The table below lists the Fermi velocity and volume per atom of 13 crystals that contain silicon, all calculated with PBE in CP2K.

| crystal | structure | mean Fermi velocity (×10⁵ m/s) | volume per atom (Å³) |
|---|---|---|---|
| HfNbSi2 | Pmmm | 5.35 | 16.7 |
| ZrSi | Cmcm | 4.86 | 17.7 |
| NiSi | P4/mmm | 5.13 | 11.4 |
| TaNiSi2 | I4/mmm | 2.88 | 13.6 |
| Pd2SiGe | P4mm | 7.35 | 15.5 |
| CoNiSi2 | P4/mmm | 3.84 | 11.0 |
| CoSi2 | CdI2 type | 4.20 | 12.3 |
| WSi | Cmmm | 8.02 | 14.5 |
| NbVSiC | P4/mmm | 4.39 | 13.0 |
| VRuSi | half-Heusler | 2.29 | 15.6 |
| Ni2Si | antifluorite | 4.27 | 12.6 |
| MnRu2Si | Heusler | 3.04 | 13.0 |
| TiAgPdSi | F-43m | 2.50 | 15.6 |

The Fermi velocity does not follow the volume per atom in any obvious way here. The Fermi velocity is highest for WSi, at 8.02 ×10⁵ m/s, and lowest for VRuSi, at 2.29 ×10⁵ m/s.